### Crystals that contain zinc compared by minimum direct gaps

For 9 crystals that contain zinc we calculated the minimum direct gaps with LDA (VWN), running FLEUR, and the results are summarised below. Before the calculations, the structures were relaxed using PBE. The mean atomic mass follows from the formula alone and needs no calculation.

```
crystal	structure	minimum direct gap (eV)	mean atomic mass (u)
Zn4Te3Se	P3m1	0.38	90.41
Zn5PbS6	P3m1	1.21	60.54
CdZnS2	P-4m2	1.10	60.48
Zn2SeS	P3m1	1.14	60.45
Zn5SnS6	P3m1	0.90	53.16
La2TiZnO6	R-3	3.04	48.71
MgZnIn4O8	F-43m	1.36	48.35
MgZnO2	P3m1	1.67	30.42
Mg2ZnO3	P-3m1	2.95	27.00
```

- Crystals with a higher mean atomic mass tend to have a smaller minimum direct gap.
- The tendency does not hold for Zn5PbS6 against Zn5SnS6: the mean atomic mass is higher for Zn5PbS6 (60.54 u against 53.16 u), whereas its minimum direct gap is larger (1.21 eV against 0.90 eV).
- La2TiZnO6 and MgZnO2 go against the tendency too. Although the mean atomic mass of La2TiZnO6 (48.71 u) is higher than that of MgZnO2 (30.42 u), the minimum direct gap of La2TiZnO6 (3.04 eV) is larger than that of MgZnO2 (1.67 eV).
- The 4 crystals that contain oxygen have a mean minimum direct gap of 2.25 eV, against 0.95 eV for the rest.
- Although their mean atomic masses are close, at 48.71 u for La2TiZnO6 and 48.35 u for MgZnIn4O8, the minimum direct gaps differ clearly: 3.04 eV against 1.36 eV.